**Maximum gap near the Fermi level and maximum shift of a host atom: calculated values for point defects in crystals that contain oxygen**

Below are the maximum gap near the Fermi level and maximum shift of a host atom of 10 point defects in crystals that contain oxygen. Each value was computed with PBE in Quantum ESPRESSO.

| crystal | crystal structure | defect | max. gap near the Fermi level (eV) | max. shift of a host atom (Å) |
|---|---|---|---|---|
| CuBiSeO | P4/nmm | Bi-on-Cu antisite, cell of 32 atoms | 0.422 | 0.310 |
| MgZnCdO3 | P-3m1 | Cd-on-Mg antisite, cell of 48 atoms | 0.459 | 0.120 |
| Bi2SeO2 | I4/mmm | Li interstitial, cell of 26 atoms | 0.563 | 0.812 |
| ZrTiPb2O6 | P4mm | Pb vacancy (site 2 of 2), cell of 29 atoms | 1.728 | 0.469 |
| KTaO3 | cubic perovskite | K vacancy, cell of 34 atoms | 2.166 | 0.030 |
| BaZrO3 | I4/mcm | O vacancy (site 1 of 2), cell of 29 atoms | 2.283 | 0.073 |
| CaV2O6 | C2/m | Ca interstitial, cell of 28 atoms | 2.615 | 0.433 |
| SrCaC2O6 | Pmc2_1 | O vacancy (site 1 of 4), cell of 39 atoms | 3.142 | 0.773 |
| CsAlO2 | Fd-3m | Al vacancy, cell of 31 atoms | 3.763 | 0.853 |
| LaYO3 | P3m1 | Y-on-La antisite, cell of 30 atoms | 4.000 | 0.218 |

The Y-on-La antisite in LaYO3 has the largest maximum gap near the Fermi level in the table (4.000 eV). The smallest maximum gap near the Fermi level is found for the Bi-on-Cu antisite in CuBiSeO (0.422 eV). Knowing the maximum shift of a host atom of a crystal in this table does not allow a useful estimate of its maximum gap near the Fermi level.